Listed below are minimum optical phonon frequency and bulk modulus of 15 crystals that contain zirconium. All values were calculated with PET-MAD-S 1.6 using UPET.

| crystal | structure | min. optical phonon at Γ (cm⁻¹) | bulk modulus (GPa) |
|---|---|---|---|
| ZrRu3N4 | C2/m | -186.1 | 290.5 |
| K2ZrWS6 | P4/mmm | -150.0 | 78.8 |
| ZrSi2C3 | P3m1 | 34.7 | 174.3 |
| SrZr2PbS6 | Pmm2 | 37.3 | 49.7 |
| Zr2Si3C5 | R3m | 45.6 | 166.4 |
| ZrMo2N3 | P6_3/mmc | 70.2 | 256.9 |
| Zr2HfN3 | P-3m1 | 74.2 | 211.7 |
| Zr2TiPdSi4 | Pm | 78.3 | 105.2 |
| ZrTa5C6 | C2/m | 80.8 | 247.1 |
| Zr3Hf5Si8 | Pm | 88.6 | 135.6 |
| ZrSiC2 | Pmc2_1 | 118.3 | 162.6 |
| Zr4HfC2N3 | Cm | 123.3 | 213.4 |
| ZrHfTiN3 | Imm2 | 139.0 | 224.1 |
| ZrSiO4 | Cmmm | 146.4 | 251.0 |
| ZrHfTi2N4 | Pmm2 | 155.9 | 238.9 |

At the ends of the minimum optical phonon frequency range stand ZrRu3N4, with -186.1 cm⁻¹, and ZrHfTi2N4, with 155.9 cm⁻¹. Knowing the bulk modulus of a crystal here says little about its minimum optical phonon frequency. For the 5 crystals that contain hafnium, the minimum optical phonon frequency averages 116.2 cm⁻¹. The remaining crystals average 27.6 cm⁻¹. Phonon frequencies below zero in the table are imaginary ones. Their presence means the structure does not hold in this form.